## Films with (010) faces: work function, mean nearest-neighbour distance, surface energy and density of states near the Fermi level

This section collects work function, mean nearest-neighbour distance, surface energy and density of states near the Fermi level for 9 films with (010) faces. The values are results of PBE calculations carried out with Quantum ESPRESSO.

| crystal | crystal structure | film | work function (eV) | mean nearest-neighbour distance (Å) | surface energy (J/m²) | DOS within 0.2 eV of the Fermi level (states/eV per atom) |
|---|---|---|---|---|---|---|
| MoSi2C3(010) | Imm2 | 14.5 Å | 5.2 | 1.87 | 1.499 | 0.4 |
| TiVO4(010) | Cmmm | 13.2 Å | 5.4 | 1.87 | 0.216 | 0.4 |
| FeCoB2(010) | Pmc2_1 | 11.8 Å | 4.6 | 1.93 | 2.968 | 0.7 |
| Hf3O8(010) | Cmmm | 5.6 Å | 6.6 | 2.03 | 0.700 | 1.1 |
| Ti6CN5(010) | C2/m | 9.0 Å | 3.1 | 2.06 | 2.603 | 0.4 |
| ZrTi5N6(010) | C2/m | 13.7 Å | 3.2 | 2.07 | 2.656 | 0.4 |
| Pd2SiGe(010) | Pmn2_1 | 11.6 Å | 4.6 | 2.49 | 1.224 | 0.5 |
| VMoGe4(010) | P2_1/m | 3.4 Å | 4.4 | 2.53 | 1.501 | 1.3 |
| Te(010) | Pm-3m | 9.1 Å | 4.8 | 3.14 | 0.264 | 0.7 |

The surface energy ranges from 0.216 J/m² for TiVO4(010) to 2.968 J/m² for FeCoB2(010). There is a general tendency for the work function to be smaller in crystals whose surface energy is higher. An exception is found in FeCoB2(010) and Ti6CN5(010). The surface energy is 2.968 J/m² for FeCoB2(010) and 2.603 J/m² for Ti6CN5(010), so FeCoB2(010) has the higher surface energy, while its work function, 4.6 eV, is larger than that of Ti6CN5(010), 3.1 eV.